This page collects calculated distance to the site's neighbours, maximum gap near the Fermi level and change in volume per atom for 10 rhenium-doped crystals. The calculations used HSE06 as implemented in the unnamed plane-wave code.

```
crystal     crystal structure                      defect  mean distance to neighbours (Å)  max. gap near the Fermi level (eV)  change in volume (%)
SiO2                 P4_2/mnm  Re-doped, cell of 48 atoms                           1.9391                                 2.5                   2.6
ZrO2                 P4_2/nmc  Re-doped, cell of 48 atoms                           1.9903                                 2.0                  -1.2
ScTaO4                   P2/c  Re-doped, cell of 24 atoms                           1.9683                                 2.0                  -0.3
HfO2                 P4_2/nmc  Re-doped, cell of 48 atoms                           1.9957                                 1.9                  -1.1
Si3N4                    P31c  Re-doped, cell of 28 atoms                           1.9480                                 1.8                   3.1
SiC                    P6_3mc  Re-doped, cell of 32 atoms                           1.9901                                 1.0                   2.2
InP                  wurtzite  Re-doped, cell of 36 atoms                           2.3220                                 1.0                  -1.4
Cu2ZnSnSe4              I-42m  Re-doped, cell of 40 atoms                           2.3863                                 0.7                  -1.1
InCuSe2                 I-42d  Re-doped, cell of 32 atoms                           2.4140                                 0.6                  -1.7
SnS                      Pnma  Re-doped, cell of 32 atoms                           2.3782                                 0.5                  -1.0
```

Sorting by maximum gap near the Fermi level roughly reverses the order by distance to the site's neighbours: a larger maximum gap near the Fermi level mostly goes with a smaller distance to the site's neighbours. The tendency does not hold for Re-doped ZrO2 and Re-doped Si3N4. With a maximum gap near the Fermi level of 2.0 eV against 1.8 eV, Re-doped ZrO2 still has a distance to the site's neighbours of 1.9903 Å, which is larger than the 1.9480 Å of Re-doped Si3N4. Among the 4 crystals that contain oxygen, the maximum gap near the Fermi level averages 2.1 eV. The other crystals average 0.9 eV. Of all entries, Re-doped SiO2 reaches the largest maximum gap near the Fermi level with 2.5 eV, while Re-doped SnS stays at 0.5 eV, the smallest value listed.